The table below lists the elastic constant C13, minimum optical phonon frequency, elastic constant C33 and elastic constant C12 of 10 crystals that contain tellurium, all calculated with PET-OMat-S in UPET.

```
crystal            C13 (GPa)  min. optical phonon at Γ (cm⁻¹)  C33 (GPa)  C12 (GPa)
CuRuTeSe (R3m)          79.2                               61        103      74.53
CuPTe2 (R-3m)           53.3                              -44         83      49.65
Sc2Ni2SnTe (R3m)        48.5                              105        166      50.36
Ga2TeN (R-3m)           48.0                             -283         41      55.98
CuSnTeSe (R3m)          46.0                               67         89      48.42
ZnFeTe2 (P-3m1)         43.6                               94         93      46.32
Ni5Te8 (P-3m1)          40.7                               62         71      45.55
Zn3Cd2TeS4 (R3m)        34.9                               27        109      39.82
Zn5Cd2Te6S (R3m)        24.1                               20         82      28.10
Pb8Te3Se4S (P3m1)       10.5                               14         46      43.67
```

The minimum optical phonon frequency ranges from -283 cm⁻¹ for Ga2TeN up to 105 cm⁻¹ for Sc2Ni2SnTe. There is a tendency, rather than a strict rule, for a higher minimum optical phonon frequency to accompany a higher elastic constant C33. One case running against this is CuSnTeSe, whose minimum optical phonon frequency (67 cm⁻¹) exceeds that of Zn3Cd2TeS4 (27 cm⁻¹) while its elastic constant C33 (89 GPa) is lower than that of Zn3Cd2TeS4 (109 GPa). The phonon frequencies are listed below. Bear in mind that a negative value represents an imaginary frequency, so a structure with one is not stable in this form.